## Results for films with (10-10) faces: mean nearest-neighbour distance and work function

We calculate the mean nearest-neighbour distance and work function of 13 films with (10-10) faces with PBE, using GPAW 26.7.0, and collect the results in the table below.

```json
[
  {"crystal": "In(10-10)", "crystal structure": "R-3m", "film": "9.3 Å", "mean nearest-neighbour distance (Å)": 3.104, "work function (eV)": 3.87},
  {"crystal": "Pt3Pb2Sb(10-10)", "crystal structure": "–", "film": "11 Å, Sb at the surface", "mean nearest-neighbour distance (Å)": 2.799, "work function (eV)": 4.72},
  {"crystal": "Pt3Pb2Bi(10-10)", "crystal structure": "–", "film": "11 Å, Bi at the surface", "mean nearest-neighbour distance (Å)": 2.797, "work function (eV)": 4.19},
  {"crystal": "Pt3SnPb2(10-10)", "crystal structure": "–", "film": "11 Å, Sn at the surface", "mean nearest-neighbour distance (Å)": 2.796, "work function (eV)": 4.34},
  {"crystal": "Ru(10-10)", "crystal structure": "–", "film": "12 Å, Ru at the surface", "mean nearest-neighbour distance (Å)": 2.636, "work function (eV)": 4.79},
  {"crystal": "BaTaS3(10-10)", "crystal structure": "P6_3/mmc", "film": "6.0 Å", "mean nearest-neighbour distance (Å)": 2.627, "work function (eV)": 2.88},
  {"crystal": "Zn(10-10)", "crystal structure": "hcp", "film": "11.4 Å", "mean nearest-neighbour distance (Å)": 2.626, "work function (eV)": 4.27},
  {"crystal": "ZnRh2Bi(10-10)", "crystal structure": "–", "film": "7 Å, Zn at the surface", "mean nearest-neighbour distance (Å)": 2.610, "work function (eV)": 4.63},
  {"crystal": "Al2Ni(10-10)", "crystal structure": "–", "film": "7 Å, Ni at the surface", "mean nearest-neighbour distance (Å)": 2.514, "work function (eV)": 4.52},
  {"crystal": "Al3Cu2(10-10)", "crystal structure": "P-3m1", "film": "14.4 Å", "mean nearest-neighbour distance (Å)": 2.481, "work function (eV)": 4.59},
  {"crystal": "NiCu(10-10)", "crystal structure": "R-3m", "film": "5.8 Å", "mean nearest-neighbour distance (Å)": 2.451, "work function (eV)": 4.71},
  {"crystal": "GeSnF(10-10)", "crystal structure": "–", "film": "8 Å, H-capped, F at the surface", "mean nearest-neighbour distance (Å)": 2.101, "work function (eV)": 6.67},
  {"crystal": "Ti2CrN3(10-10)", "crystal structure": "P-3m1", "film": "7.8 Å", "mean nearest-neighbour distance (Å)": 1.945, "work function (eV)": 3.74}
]
```

The mean nearest-neighbour distance does not follow the work function in any clear way across these crystals.